Below are calculated volume per atom and maximum atomic spin moment for 13 crystals of space group Cmcm that contain carbon. The calculations used PBE and ran in VASP.

| crystal | volume per atom (Å³) | max. spin moment of an atom (μB) |
|---|---|---|
| Cr3BiC | 14.44 | 1.7 |
| V2CrGeC | 12.02 | 1.2 |
| Y3CrC7 | 11.67 | 0.0 |
| Y3NiB5C2 | 11.05 | 0.0 |
| MnMo3C3 | 10.49 | 1.6 |
| NiMo3C3 | 10.44 | 0.0 |
| Fe5SiC | 10.38 | 2.6 |
| ScCrC2 | 10.35 | 0.0 |
| V2IrC2 | 10.19 | 0.0 |
| Cr3PtB2C | 9.63 | 0.9 |
| Nb3Co4B5C2 | 9.30 | 0.0 |
| V3NiC3 | 8.73 | 0.0 |
| Mn2B2C | 8.01 | 2.9 |

The volume per atom and the maximum atomic spin moment vary here without a clear connection. On average, the volume per atom is 11.62 Å³ for the 5 crystals that contain chromium, and 9.82 Å³ for the others.